This entry covers 16 crystals that contain titanium. Their volume per atom and density come from PBE calculations run in the unnamed plane-wave code. Unlike the other columns, the mean atomic mass is not computed but simply read off from the formula.

| crystal | mean atomic mass (u) | volume per atom (Å³) | density (g/cm³) |
|---|---|---|---|
| BaTiO2 (P6/mmm) | 54 | 19.2 | 4.70 |
| TiH5 (P4/nmm) | 9 | 10.7 | 1.37 |
| Ti2AlN3 (P-3m1) | 27 | 9.2 | 4.93 |
| BaTiO3 (P1) | 47 | 13.4 | 5.79 |
| ZrTiGe4 (Amm2) | 72 | 17.5 | 6.81 |
| Mg6TiW (Amm2) | 47 | 19.9 | 3.93 |
| Zr4TiC5 (C2/c) | 47 | 12.5 | 6.28 |
| SrTi2O4 (spinel) | 35 | 13.2 | 4.43 |
| TiAl3 (Fm-3m) | 32 | 16.3 | 3.27 |
| KMg2Ti (P6_3/mmc) | 34 | 25.9 | 2.17 |
| TiTl2H4 (I4/mmm) | 66 | 14.2 | 7.68 |
| TiC (P6/mmm) | 30 | 16.9 | 2.93 |
| TiB2 (P4/mmm) | 23 | 12.0 | 3.20 |
| TiIn4 (Pm-3m) | 101 | 32.2 | 5.23 |
| TiB3 (I4/mmm) | 20 | 8.4 | 3.98 |
| TiW2 (I4/mmm) | 139 | 16.1 | 14.27 |

As a rule, the density and the mean atomic mass go up together here, though not in every case. TiB3 does not fit this tendency. Its density is higher than that of KMg2Ti (3.98 g/cm³ against 2.17 g/cm³), yet its mean atomic mass is lower (20 u against 34 u). KMg2Ti is the less dense of the two even though its atoms are heavier. The reason is that they take up more room: 25.9 Å³ per atom against 8.4 Å³ for TiB3. Since density is mean atomic mass over volume per atom, the extra volume more than offsets the extra mass. TiW2 has the highest density in the table, at 14.27 g/cm³, and TiH5 the lowest, at 1.37 g/cm³.

Volumes calculated with PBE tend to be a little larger than measured ones, which makes the densities a little too low.